## Minimum direct gap and formation energy of crystals of space group I-4

The table lists minimum direct gap and formation energy for 14 crystals of space group I-4. All values were calculated with r2SCAN in GPAW.

```
crystal	minimum direct gap (eV)	formation energy (eV/atom)
InCu2BTe4	1.1	-0.111
Ga4InSb5	0.4	-0.243
Be2GeSnAs4	1.2	-0.248
Ga2HgTe4	1.2	-0.389
Be4HgTe5	2.6	-0.403
BeAg2SnSe4	0.8	-0.450
AlGaCdTe4	2.1	-0.531
AlInCdTe4	1.8	-0.550
Ga2HgSe4	1.5	-0.620
Ga2HgS4	2.1	-0.702
LiGa2CuSe4	1.3	-0.813
MgCd4S5	2.0	-0.989
AlPO4	6.5	-2.780
ZrHfGe2O8	4.8	-2.811
```

Crystals with a larger minimum direct gap mostly have a lower formation energy. The tendency does not hold for every pair. For Be4HgTe5, the minimum direct gap is larger than for LiGa2CuSe4 (2.6 eV and 1.3 eV), but the formation energy is higher (-0.403 eV/atom and -0.813 eV/atom).